Maximum shift of a host atom and outward shift of the neighbours in point defects in crystals that contain germanium, calculated values

Listed below are 13 point defects in crystals that contain germanium with their maximum shift of a host atom and outward shift of the neighbours, all calculated in tblite with GFN1-xTB.

| crystal | crystal structure | defect | max. shift of a host atom (Å) | mean outward shift of neighbours (Å) |
|---|---|---|---|---|
| Si5GeN8 | Pm | Ge-on-Si antisite (site 2 of 5), cell of 42 atoms | 0.1 | 0.114 |
| Si9Ge3N16 | P1 | Ge-on-Si antisite (site 9 of 9), cell of 28 atoms | 0.1 | 0.110 |
| Si4GeSnC4 | P3m1 | Si vacancy (site 1 of 4), cell of 29 atoms | 0.3 | 0.074 |
| GeC7 | P-43m | C vacancy (next to 4 C), cell of 31 atoms | 0.3 | 0.065 |
| SiGe7 | Cm | Ge vacancy (site 6 of 7), cell of 31 atoms | 0.2 | −0.057 |
| Si9Ge5 | Cm | Si vacancy (site 6 of 9), cell of 27 atoms | 0.2 | −0.066 |
| SiGe3 | C2/m | Si vacancy, +0.8% biaxial strain in the (100) plane, cell of 31 atoms | 0.2 | −0.130 |
| Si3GeC4 | P3m1 | C vacancy (site 4 of 4), cell of 31 atoms | 0.5 | −0.161 |
| Si5GeSn2 | Cmm2 | Si-on-Sn antisite, cell of 32 atoms | 0.4 | −0.191 |
| Si3Ge4Sn | Pm | Ge vacancy (next to 2 Ge and 2 Sn), cell of 31 atoms | 0.7 | −0.393 |
| Si7GeSn2 | Imm2 | Si vacancy (site 4 of 7), cell of 29 atoms | 2.2 | −0.594 |
| Si3Ge13 | Cm | Ge vacancy (site 12 of 13), cell of 31 atoms | 2.4 | −0.638 |
| GeSn | Pmma | Ge vacancy, cell of 31 atoms | 1.0 | −0.644 |

The outward shift of the neighbours ranges from −0.644 Å for the Ge vacancy in GeSn to 0.114 Å for the Ge-on-Si antisite in Si5GeN8. As a rule, the outward shift of the neighbours is smaller where the maximum shift of a host atom is larger, with some exceptions.

Compared with the Si vacancy in Si9Ge5, the Si vacancy in Si4GeSnC4 has the larger maximum shift of a host atom (0.3 Å against 0.2 Å) and still the larger outward shift of the neighbours (0.074 Å against −0.066 Å). A mean outward shift of the neighbours of −0.350 Å holds for the 5 crystals that contain tin, and one of −0.095 Å for the others.